### Table of density and mean nearest-neighbour distance: crystals of the CsCl type

Calculated with r2SCAN+rVV10 in VASP 6.6.1, the density and mean nearest-neighbour distance of 9 crystals of the CsCl type are collected in the table below. Unlike the other columns, the mean atomic mass follows directly from the formula.

```
crystal  mean atomic mass (u)  density (g/cm³)  mean nearest-neighbour distance (Å)
CsCl                    84.18             4.09                                3.540
CsBr                   106.41             4.55                                3.696
YCl                     62.18             5.08                                2.978
YIn                    101.86             6.47                                3.238
LaCu                   101.23             7.04                                3.142
ZnCu                    64.46             8.67                                2.522
LiAu                   101.95            11.57                                2.669
TiPt                   121.47            12.83                                2.733
AlPt                   111.03            12.86                                2.650
```

In most pairs, the crystal with the higher density has the smaller mean nearest-neighbour distance. TiPt and ZnCu run against this tendency: TiPt has the higher density (12.83 g/cm³ against 8.67 g/cm³), yet its mean nearest-neighbour distance is larger, 2.733 Å against 2.522 Å. At 3.696 Å, the mean nearest-neighbour distance of CsBr is the largest in the set, and at 2.522 Å, that of ZnCu is the smallest.